# Results for crystals of space group P4/mmm: mean nearest-neighbour distance and density

We start with 10 crystals of space group P4/mmm. Their mean nearest-neighbour distance and density were calculated with PBEsol in GPAW, and the table shows the results. The mean atomic mass, by contrast, is not a result of the calculations. It can be found from the formula.

```
crystal      mean nearest-neighbour distance (Å)  mean atomic mass (u)  density (g/cm³)
InSn                                       3.315                116.76             7.52
AgPd                                       2.781                107.15            11.47
FePt3                                      2.723                160.27            18.54
InCu2Ag                                    2.723                 87.45             9.67
TiAlRu2                                    2.607                 69.25             8.39
Ti2Al2RhRu3                                2.576                 69.48             8.36
FeCo3                                      2.450                 58.16             9.00
RbMg2TlF6                                  2.202                 45.24             5.58
Ba2ZrTiO6                                  2.173                 50.97             6.20
KLaTi2O6                                   2.102                 36.97             5.19
```

- Of all the crystals in the table, InSn has the largest mean nearest-neighbour distance, at 3.315 Å, and KLaTi2O6 the smallest mean nearest-neighbour distance, at 2.102 Å.
- If you sort the table by mean atomic mass, you will find that a higher mean atomic mass generally means a larger mean nearest-neighbour distance.
- One exception is worth pointing out: FePt3 has a higher mean atomic mass than AgPd (160.27 u against 107.15 u), but its mean nearest-neighbour distance is smaller, 2.723 Å compared with 2.781 Å.